Calculated defect formation energy and maximum shift of a host atom of point defects in crystals that contain lanthanum

This table gives the defect formation energy and maximum shift of a host atom for 12 point defects in crystals that contain lanthanum. The values come from calculations with PBE, done in Quantum ESPRESSO.

```json
[
  {"crystal": "KLaTi2O6", "crystal structure": "Amm2", "defect": "Ti vacancy, cell of 29 atoms", "defect formation energy (eV)": 14.235, "max. shift of a host atom (Å)": 0.386},
  {"crystal": "LaYAl2O6", "crystal structure": "R32", "defect": "Y vacancy, cell of 39 atoms", "defect formation energy (eV)": 11.628, "max. shift of a host atom (Å)": 0.235},
  {"crystal": "La3YO6", "crystal structure": "P3m1", "defect": "O vacancy (site 2 of 6), cell of 29 atoms", "defect formation energy (eV)": 6.163, "max. shift of a host atom (Å)": 0.541},
  {"crystal": "LaAlO3", "crystal structure": "I4/mcm", "defect": "Al-on-La antisite, cell of 40 atoms", "defect formation energy (eV)": 5.415, "max. shift of a host atom (Å)": 0.540},
  {"crystal": "LaSe", "crystal structure": "rock salt", "defect": "Se vacancy, cell of 31 atoms", "defect formation energy (eV)": 4.403, "max. shift of a host atom (Å)": 0.020},
  {"crystal": "LaAuGe", "crystal structure": "P6_3mc", "defect": "La vacancy, cell of 23 atoms", "defect formation energy (eV)": 4.033, "max. shift of a host atom (Å)": 0.139},
  {"crystal": "La4BiSb", "crystal structure": "I4mm", "defect": "Bi vacancy, cell of 29 atoms", "defect formation energy (eV)": 3.734, "max. shift of a host atom (Å)": 0.057},
  {"crystal": "La3CuGeSe7", "crystal structure": "P6_3", "defect": "Ge-on-Se antisite (site 1 of 3), cell of 24 atoms", "defect formation energy (eV)": 2.988, "max. shift of a host atom (Å)": 0.118},
  {"crystal": "LaNi2P2", "crystal structure": "I4/mmm", "defect": "P vacancy, cell of 24 atoms", "defect formation energy (eV)": 2.303, "max. shift of a host atom (Å)": 0.346},
  {"crystal": "KLaAl8", "crystal structure": "C2/m", "defect": "Al vacancy (site 1 of 4), cell of 29 atoms", "defect formation energy (eV)": 1.028, "max. shift of a host atom (Å)": 0.500},
  {"crystal": "La2Se2S", "crystal structure": "P-6m2", "defect": "S-on-Se antisite, cell of 35 atoms", "defect formation energy (eV)": -0.148, "max. shift of a host atom (Å)": 0.379},
  {"crystal": "LaYO3", "crystal structure": "P3m1", "defect": "Y-on-La antisite, cell of 30 atoms", "defect formation energy (eV)": -0.340, "max. shift of a host atom (Å)": 0.218}
]
```

No clear link between the defect formation energy and the maximum shift of a host atom can be seen here.

All defects here carry no charge. The energies refer to exchange of atoms with the pure elements.